## Films with (11-20) faces: band gap and surface energy

Calculated band gap and surface energy are tabulated for 11 films with (11-20) faces. Calculations were done with PW91 in SIESTA.

| crystal | crystal structure | film | band gap (eV) | surface energy (J/m²) |
|---|---|---|---|---|
| MgZnO2(11-20) | R-3m | 9.0 Å | 1.113 | 1.979 |
| MgSe(11-20) | wurtzite | 6.3 Å | 2.818 | 0.482 |
| CuCl(11-20) | wurtzite | 7.7 Å | 1.648 | 0.070 |
| CoCu(11-20) | WC type | 4.9 Å | 0.000 | 2.312 |
| SiGe2Pb3(11-20) | P3m1 | 6.8 Å | 0.000 | 0.449 |
| ZnCdTe2(11-20) | R3m | 9.0 Å | 1.622 | 0.227 |
| Ti(11-20) | P6/mmm | 9.0 Å | 0.000 | 2.122 |
| In2PN(11-20) | P3m1 | 3.9 Å | 1.640 | 0.401 |
| IrRu(11-20) | R-3m | 4.1 Å | 0.000 | 3.033 |
| CdHgTeSe(11-20) | R3m | 6.8 Å | 1.266 | 0.264 |
| Ti4PdSi(11-20) | P-6m2 | 9.0 Å | 0.000 | 1.954 |

Where the band gap is larger, the surface energy is usually lower. Against this trend, the surface energy of MgZnO2(11-20) (1.979 J/m²) is higher than that of SiGe2Pb3(11-20) (0.449 J/m²), even though the band gap of MgZnO2(11-20) (1.113 eV) is larger than that of SiGe2Pb3(11-20) (0.000 eV).